Calculated surface energy and mean nearest-neighbour distance for films with (110) faces

For 12 films with (110) faces, the surface energy and mean nearest-neighbour distance were computed at the SevenNet-0 level with SevenNet 0.13.0. The values are given in the table.

| crystal | crystal structure | film | surface energy (J/m²) | mean nearest-neighbour distance (Å) |
|---|---|---|---|---|
| BP(110) | zinc blende | 19.2 Å | 1.26 | 1.94 |
| ZrHfO4(110) | I4_1/a | 5.4 Å | 1.46 | 2.07 |
| Sc2InN3(110) | I4/mmm | 9.1 Å | 0.87 | 2.21 |
| CoNiSi2(110) | Pmc2_1 | 8.2 Å | 1.26 | 2.27 |
| Al5CoNi4(110) | P4/mmm | 6.0 Å | 1.35 | 2.44 |
| AlAs(110) | zinc blende | 8.1 Å | 0.58 | 2.44 |
| AlNi(110) | CsCl type | 14.2 Å | 1.07 | 2.46 |
| MnNi(110) | CsCl type | 8.1 Å | 1.48 | 2.48 |
| NiW(110) | P4/mmm | 7.5 Å | 2.76 | 2.54 |
| MnPd(110) | CsCl type | 4.3 Å | 1.23 | 2.63 |
| Sb4Te3Se3(110) | C2/m | 3.5 Å | 0.26 | 2.65 |
| Nb(110) | bcc | 14.0 Å | 2.42 | 2.80 |

The largest mean nearest-neighbour distance in the table was found for Nb(110), at 2.80 Å, and the smallest for BP(110), at 1.94 Å. Within this set of crystals, the mean nearest-neighbour distance showed no clear dependence on the surface energy.